The mean nearest-neighbour distance, maximum zone-centre phonon frequency without LO shift and minimum optical phonon frequency shown below for 10 crystals of space group I-4 that contain oxygen were calculated with MACE-MPA-0, with every run done in MACE 0.3.16.

| crystal | mean nearest-neighbour distance (Å) | max. phonon at Γ, no LO shift (cm⁻¹) | min. optical phonon at Γ (cm⁻¹) |
|---|---|---|---|
| BeSeO4 | 1.6427 | 844.8 | 168.0 |
| BeSO4 | 1.5068 | 1066.3 | 168.8 |
| BeTeO4 | 1.6683 | 788.9 | 164.6 |
| MgCu4O5 | 1.9649 | 451.1 | 81.4 |
| ZrHfGe2O8 | 1.8557 | 728.9 | 144.6 |
| ZnCu2SnO4 | 2.0296 | 511.9 | 28.4 |
| BaSrRuPbO6 | 2.1586 | 482.8 | -98.1 |
| BaZrHfPbO6 | 2.2338 | 750.0 | -62.7 |
| SrCaNbGaO6 | 2.1106 | 771.5 | -98.4 |
| Mg4SiSnO8 | 1.8568 | 818.3 | 104.0 |

Where the mean nearest-neighbour distance is larger, the minimum optical phonon frequency is usually lower. BaZrHfPbO6 goes against the trend when set beside SrCaNbGaO6. Its mean nearest-neighbour distance is larger, 2.2338 Å against 2.1106 Å, while its minimum optical phonon frequency is higher, -62.7 cm⁻¹ against -98.4 cm⁻¹. For the other crystals the mean minimum optical phonon frequency is 14.2 cm⁻¹, whereas the 3 crystals that contain beryllium average 167.1 cm⁻¹. Replacing one element by the member below it in the same group lowers the minimum optical phonon frequency at every step: BeSO4 168.8 cm⁻¹, BeSeO4 168.0 cm⁻¹, BeTeO4 164.6 cm⁻¹. In the phonon table, any negative frequency should be taken as an imaginary one. A structure with imaginary frequencies is not stable in the form that was computed.